Listed below are 13 films that contain platinum together with their density of states near the Fermi level, surface energy and work function, as calculated with PBEsol in VASP.

```
crystal            crystal structure    film  DOS within 0.2 eV of the Fermi level (states/eV per atom)  surface energy (J/m²)  work function (eV)
PtTeSe(10-10)                  P-3m1  13.6 Å                                                      0.355                   0.73                 5.1
AlPt(110)                      P2_13  10.3 Å                                                      0.358                   1.98                 4.6
Al3Ni2Pt(010)                   Cmmm  18.5 Å                                                      0.383                   1.78                 4.8
TaPt3(100)                      Pmmn   6.8 Å                                                      0.406                   2.12                 5.2
PdPtTe2(11-20)                 P-3m1   8.4 Å                                                      0.462                   0.57                 4.7
PdPtGe2(010)                  Pmn2_1   5.7 Å                                                      0.522                   1.50                 4.8
Al5NiCuPt2(11-20)               P3m1   4.0 Å                                                      0.539                   1.44                 4.5
Al3CoPtIr(110)                  P4mm   8.1 Å                                                      0.619                   2.12                 5.0
CoPtSiGe(100)                 Pmn2_1   3.5 Å                                                      0.625                   1.57                 4.7
LiLu2Pt(110)                 Heusler   7.2 Å                                                      0.868                   1.18                 3.5
TiNi2Pt2Mo(010)                   Cm   6.8 Å                                                      1.085                   2.69                 4.5
AuPt(11-20)                     R-3m   4.2 Å                                                      1.304                   1.89                 5.2
PdPt(101)                     P4/mmm   6.7 Å                                                      2.131                   1.82                 5.6
```

No clear connection between the work function and the surface energy emerges from these data. Of the crystals in the table, PdPt(101) has the largest work function, at 5.6 eV, and LiLu2Pt(110) the smallest, at 3.5 eV.